### Calculated values: mean nearest-neighbour distance and minimum direct gap of crystals that contain aluminium

In the following table, 8 crystals that contain aluminium are compared by their mean nearest-neighbour distance and minimum direct gap, as calculated with PW91 in GPAW 26.7.0. No calculation is involved in the mean atomic mass, which is obtained from the formula of each crystal.

| crystal | structure | mean nearest-neighbour distance (Å) | minimum direct gap (eV) | mean atomic mass (u) |
|---|---|---|---|---|
| ScAlN2 | R-3m | 2.13 | 2.61 | 24.99 |
| AlGaO3 | Cm | 1.86 | 2.93 | 28.94 |
| AlGaIn2O6 | P-6m2 | 1.99 | 1.89 | 42.23 |
| AlGa3P4 | Pmm2 | 2.39 | 1.70 | 45.01 |
| CsAlO2 | Fd-3m | 2.19 | 4.29 | 47.97 |
| AlIn2P3 | I-4m2 | 2.48 | 1.13 | 58.26 |
| GaAlAs2 | R3m | 2.48 | 0.66 | 61.64 |
| AlTlO2 | Fd-3m | 2.15 | 2.39 | 65.84 |

The largest minimum direct gap belongs to CsAlO2 (4.29 eV), the smallest to GaAlAs2 (0.66 eV). Crystals with a larger mean nearest-neighbour distance generally have a smaller minimum direct gap. Compared with AlGaIn2O6, CsAlO2 has a larger mean nearest-neighbour distance (2.19 Å versus 1.99 Å) but a larger minimum direct gap (4.29 eV versus 1.89 eV), contrary to the general pattern.